### Computed values for sheets that contain indium: mean nearest-neighbour distance and layer spacing

The table below lists the mean nearest-neighbour distance and layer spacing of 7 sheets that contain indium, all calculated with CHGNet 0.3.0+D3(BJ) in the chgnet package.

| crystal | form | mean nearest-neighbour distance (Å) | layer spacing (Å) |
|---|---|---|---|
| GaInSe2 | 2 layers | 2.4785 | 8.22 |
| MgIn2Se4 | 2 layers | 2.5930 | 13.50 |
| InSe | 2 layers | 2.6700 | 8.44 |
| InS | 3 layers | 2.5438 | 8.09 |
| GaInS2 | 2 layers | 2.4505 | 7.94 |
| GaInSeS | turned 180°, Se over a hollow | 2.4977 | 8.11 |
| GaIn3Se4 | 2 layers | 2.5733 | 8.18 |

The mean nearest-neighbour distance tends to follow the layer spacing. Crystals whose layer spacing is larger mostly show a larger mean nearest-neighbour distance, though not in every case. One departure from the rule is found in GaInSe2, whose layer spacing of 8.22 Å is larger than the 8.09 Å of InS, while its mean nearest-neighbour distance of 2.4785 Å is smaller than the 2.5438 Å of InS. The largest mean nearest-neighbour distance in the table belongs to InSe (2.6700 Å), the smallest to GaInS2 (2.4505 Å).